## Lattice parameter a, Debye temperature, maximum zone-centre phonon frequency without LO shift and shear modulus of crystals of the Cu3Au type

Each of the 8 crystals of the Cu3Au type in the table was calculated with PBEsol using VASP, and the columns give their lattice parameter a, Debye temperature, maximum zone-centre phonon frequency without LO shift and shear modulus.

```
crystal  a (Å)  elastic Debye temperature (K)  max. phonon at Γ, no LO shift (cm⁻¹)  shear modulus (GPa)
YAl3     4.220                         515.85                                298.89                65.58
FeNi3    3.487                         518.81                                286.72               106.85
Ir3Si    3.795                         397.86                                215.11               150.18
Ag3Hg    4.131                         194.56                                152.45                28.01
NaHg3    4.531                         105.08                                154.70                 8.92
MgPb3    4.817                         124.84                                120.87                12.20
YNi3     3.794                         377.81                                240.07                59.27
Sc3Zn    4.335                         368.20                                270.80                37.73
```

Of the crystals listed, YAl3 has the highest maximum zone-centre phonon frequency without LO shift, 298.89 cm⁻¹, and MgPb3 the lowest, 120.87 cm⁻¹. As a rule, though not always, a crystal with a higher Debye temperature also has a higher maximum zone-centre phonon frequency without LO shift. Ir3Si and Sc3Zn go against this trend. Ir3Si has the higher Debye temperature of the two (397.86 K against 368.20 K), yet its maximum zone-centre phonon frequency without LO shift, 215.11 cm⁻¹, is lower than that of Sc3Zn, 270.80 cm⁻¹.